Minimum direct gaps of crystals of space group Cm

The minimum direct gaps were calculated for 10 crystals of space group Cm. The method is PBEsol. The program is ABINIT 10.8.3. Relaxation of the structures was done earlier, with PBE. The column for mean atomic mass follows directly from each formula.

| crystal | mean atomic mass (u) | minimum direct gap (eV) |
|---|---|---|
| Hg2Pb2Te3Se | 159.7 | 0.561 |
| Li4SiGeTe6 | 74.5 | 0.970 |
| MgZn3O4 | 35.6 | 1.162 |
| AlGaInP3 | 50.7 | 1.382 |
| ScInN2 | 46.9 | 1.403 |
| Si4GeC5 | 24.5 | 1.923 |
| In2SiGeO7 | 40.2 | 2.165 |
| AlGaO3 | 28.9 | 3.005 |
| NaZrTiBiO6 | 46.7 | 3.195 |
| Al3GaO6 | 24.7 | 3.789 |

- Crystals with a larger minimum direct gap mostly have a lower mean atomic mass.
- One exception is NaZrTiBiO6. It has a larger minimum direct gap than Si4GeC5 (3.195 eV against 1.923 eV), but a higher mean atomic mass (46.7 u against 24.5 u).
- The 5 crystals that contain oxygen have a mean minimum direct gap of 2.663 eV. The others have a mean of 1.248 eV.
- The minimum direct gap ranges from 0.561 eV for Hg2Pb2Te3Se to 3.789 eV for Al3GaO6.